Each row of the table is one of 7 crystals that contain aluminium, and the columns give the elastic constant C33 and Young's modulus. These values were obtained by calculation with PBEsol in the unnamed code.

```
crystal,C33 (GPa),Young's modulus (GPa)
AlFe6Ge2 (P-62m),211,118
Ti4Al3 (P6_3/m),206,170
Al3Ga2As5 (R3m),141,103
Al7Sb3As4 (R3m),123,86
AlB2SbP2 (P3m1),259,181
Al7Sb2As4P (R3m),132,92
HfZn3Al3 (R-3m),154,135
```

- For elastic constant C33, the table runs from 123 GPa for Al7Sb3As4 up to 259 GPa for AlB2SbP2.
- Sort the rows by Young's modulus and the elastic constant C33 mostly climbs along with it, so a higher Young's modulus usually means a higher elastic constant C33.
- Not every pair follows this rule. Ti4Al3 has a higher Young's modulus than AlFe6Ge2 (170 GPa against 118 GPa), yet its elastic constant C33 is lower: 206 GPa against 211 GPa.
- Splitting the table helps here. Crystals that contain arsenic, 3 in all, average 132 GPa in elastic constant C33, and the rest average 208 GPa.